**Calculated density, volume per atom and formation energy of crystals that contain hafnium**

The following table reports calculated density, volume per atom and formation energy for 16 crystals that contain hafnium, obtained with PBE in VASP.

<table>
<tr><th>crystal</th><th>structure</th><th>density (g/cm³)</th><th>volume per atom (Å³)</th><th>formation energy (eV/atom)</th></tr>
<tr><td>HfTaNbN3</td><td>Imm2</td><td>12.28</td><td>11.145</td><td>-1.237</td></tr>
<tr><td>Hf3CoRu2As3</td><td>Amm2</td><td>11.86</td><td>15.885</td><td>-0.756</td></tr>
<tr><td>HfNbN2</td><td>R-3m</td><td>11.06</td><td>11.238</td><td>-1.408</td></tr>
<tr><td>Zr3Hf3RuN7</td><td>I4mm</td><td>10.23</td><td>11.688</td><td>-1.437</td></tr>
<tr><td>ZrHf3O8</td><td>P4/mmm</td><td>9.54</td><td>10.949</td><td>-3.456</td></tr>
<tr><td>Zr3Hf2NbC3N3</td><td>P31m</td><td>9.11</td><td>12.177</td><td>-1.172</td></tr>
<tr><td>HfNbW2O8</td><td>C2/m</td><td>8.92</td><td>11.905</td><td>-2.329</td></tr>
<tr><td>Hf2Nb4B4C</td><td>C2</td><td>8.72</td><td>13.565</td><td>-0.589</td></tr>
<tr><td>HfSnO4</td><td>P2_12_12</td><td>8.07</td><td>12.384</td><td>-2.575</td></tr>
<tr><td>Zr2HfAl</td><td>Heusler</td><td>7.72</td><td>20.871</td><td>-0.096</td></tr>
<tr><td>Ba2Hf2N3F3</td><td>P-4m2</td><td>7.66</td><td>15.842</td><td>-2.290</td></tr>
<tr><td>HfWO5</td><td>Pmm2</td><td>7.26</td><td>14.454</td><td>-2.580</td></tr>
<tr><td>HfNb3Si8</td><td>C222</td><td>6.26</td><td>15.078</td><td>-0.527</td></tr>
<tr><td>HfSn3Se8</td><td>R-3m</td><td>5.79</td><td>27.858</td><td>-0.541</td></tr>
<tr><td>HfTi3O8</td><td>Pmm2</td><td>4.94</td><td>12.617</td><td>-3.103</td></tr>
<tr><td>HfGeSn2P4</td><td>Cm</td><td>4.72</td><td>26.931</td><td>-0.074</td></tr>
</table>

With a volume per atom of 27.858 Å³, HfSn3Se8 stands at the upper end of the range, while ZrHf3O8, at 10.949 Å³, marks the lower end. A larger volume per atom is, for most of the crystals, accompanied by a lower density. Comparing Hf3CoRu2As3 and HfSnO4 shows a deviation from this behaviour, since Hf3CoRu2As3 combines a larger volume per atom (15.885 Å³ against 12.384 Å³) with a density that is higher (11.86 g/cm³ against 8.07 g/cm³). Because density is the ratio of mean atomic mass to volume per atom, Hf3CoRu2As3 can be denser than HfSnO4 while having the larger volume per atom. Its atoms are heavier on average (113 u compared with 60 u), and this fully explains the difference. A similar inversion also appears for Zr2HfAl relative to HfTi3O8: its volume per atom is larger (20.871 Å³ against 12.617 Å³), while its density of 7.72 g/cm³ is higher than the value of 4.94 g/cm³ obtained for HfTi3O8. Zr2HfAl has the larger volume per atom, yet it is denser than HfTi3O8. The reason is the mean atomic mass, 97 u for Zr2HfAl and 38 u for HfTi3O8, which rises by more than the volume does, and density is simply this mass divided by the volume per atom. Although the volume per atom is almost identical for Hf3CoRu2As3 (15.885 Å³) and Ba2Hf2N3F3 (15.842 Å³), the density differs markedly, at 11.86 g/cm³ and 7.66 g/cm³, respectively.